**Crystals of space group P4/mmm compared by formation energy and density of states near the Fermi level**

This table gives the formation energy and density of states near the Fermi level of 9 crystals of space group P4/mmm. The figures were calculated, using PBEsol within VASP 6.6.1. We include the mean atomic mass for comparison, but it is derived from the formula rather than from the calculations.

```
crystal      mean atomic mass (u)  formation energy (eV/atom)  DOS within 0.2 eV of the Fermi level (states/eV per atom)
ZrZn4Bi2As2                 102.3                       -0.03                                                      0.406
Hg3PbTe3Se                  158.8                       -0.12                                                      0.473
Ba2InAsO6                    56.0                       -2.04                                                      0.046
Re3W                        185.6                        0.22                                                      0.920
Na2AlInCl6                   40.0                       -1.22                                                      0.147
Ba2ZrSnS6                    67.7                       -1.41                                                      0.235
Ta3As5                      114.7                       -0.04                                                      0.689
LiZn                         36.2                       -0.12                                                      0.307
MgSnS2                       51.8                       -0.87                                                      0.059
```

The density of states near the Fermi level and the formation energy tend to rise together: a higher density of states near the Fermi level mostly goes with a higher formation energy. The trend does not hold for Ba2ZrSnS6 and MgSnS2. Although the density of states near the Fermi level of Ba2ZrSnS6 is higher (0.235 states/eV per atom against 0.059 states/eV per atom), its formation energy of -1.41 eV/atom is lower than the -0.87 eV/atom of MgSnS2. Of the crystals listed, Re3W has the highest density of states near the Fermi level (0.920 states/eV per atom) and Ba2InAsO6 the lowest (0.046 states/eV per atom).